**Calculated values of work function, band gap and surface energy across films that contain arsenic**

The table that follows reports the work function, band gap and surface energy of 6 films that contain arsenic, each calculated with PBEsol in VASP.

| crystal | crystal structure | film | work function (eV) | band gap (eV) | surface energy (J/m²) |
|---|---|---|---|---|---|
| As3P(10-11) | R-3m | 16.2 Å | 4.42 | 0.000 | 0.35 |
| CoAs(010) | Pnma | 6.9 Å | 4.94 | 0.000 | 1.58 |
| SrPd2As2(100) | I4/mmm | 4.4 Å | 3.86 | 0.000 | 0.81 |
| AlAs(11-20) | NiAs type | 7.5 Å | 5.39 | 0.000 | 0.62 |
| TaAsP(100) | C2/m | 4.0 Å | 5.18 | 0.000 | 1.34 |
| NbSiAs(100) | P4/nmm | 8.7 Å | 4.60 | 0.000 | 2.10 |

Of all the entries, NbSiAs(100) reaches the highest surface energy, 2.10 J/m², whereas As3P(10-11) shows the lowest, 0.35 J/m². The data give no clear sign that the surface energy depends on the work function in this set.